**Calculated distance to the site's neighbours, maximum gap near the Fermi level and substitution energy for sulfur-doped crystals**

Below are 6 sulfur-doped crystals, each with its distance to the site's neighbours, maximum gap near the Fermi level and substitution energy as calculated with r2SCAN in VASP.

| crystal | crystal structure | defect | mean distance to neighbours (Å) | max. gap near the Fermi level (eV) | substitution energy (eV) |
|---|---|---|---|---|---|
| MgSiAs2 | I-42d | S-doped, cell of 32 atoms | 2.477 | 1.33 | 0.30 |
| B6AsP5 | Cm | S-doped, cell of 24 atoms | 2.011 | 1.19 | 1.91 |
| AlGa3P2N2 | Cm | S-doped, cell of 32 atoms | 2.395 | 0.91 | 0.11 |
| Sc3Al2N5 | R-3m | S-doped, cell of 40 atoms | 2.347 | 0.91 | 2.36 |
| Cd2TeSe | R3m | S-doped, cell of 28 atoms | 2.599 | 0.61 | 0.04 |
| GeSn2Te2Se | P3m1 | S-doped, cell of 24 atoms | 3.110 | 0.32 | −0.27 |

The distance to the site's neighbours ranges from 2.011 Å for S-doped B6AsP5 up to 3.110 Å for S-doped GeSn2Te2Se. Crystals with a higher substitution energy mostly have a smaller distance to the site's neighbours. S-doped AlGa3P2N2 and S-doped MgSiAs2 are one counterexample. The substitution energy of S-doped MgSiAs2 (0.30 eV) is higher than that of S-doped AlGa3P2N2 (0.11 eV), but the distance to the site's neighbours of S-doped MgSiAs2 (2.477 Å) is larger than that of S-doped AlGa3P2N2 (2.395 Å). The defects are neutral, and their energies are for atoms exchanged with the pure elements.